Listed here are 11 crystals that contain antimony with their Poisson's ratio and minimum direct gap. The values were calculated with r2SCAN, using VASP 6.6.1.

| crystal | Poisson's ratio | minimum direct gap (eV) |
|---|---|---|
| AlInSbAs (Pm) | 0.271 | 0.44 |
| Al2In2SbAs3 (Pm) | 0.269 | 0.83 |
| Al4Sb3P (Pmm2) | 0.256 | 0.97 |
| Al4Sb3As (P-43m) | 0.256 | 1.29 |
| AlGaSbP (P3m1) | 0.247 | 0.67 |
| AlGaSbAs (P3m1) | 0.246 | 0.69 |
| GaSb (R-3m) | 0.242 | 0.31 |
| IrSbS (P2_13) | 0.237 | 1.86 |
| Ga4SbP3 (P6_3mc) | 0.234 | 0.86 |
| GaSb (zinc blende) | 0.231 | 0.39 |
| RuSbAs (Pmn2_1) | 0.216 | 0.58 |

- The values give no sign of a systematic link between the minimum direct gap and the Poisson's ratio.
- Among the entries, 5 crystals contain gallium. Their mean minimum direct gap is 0.58 eV, while that of the others is 0.99 eV.
- The minimum direct gap is largest for IrSbS and smallest for GaSb (R-3m), the two values being 1.86 eV and 0.31 eV.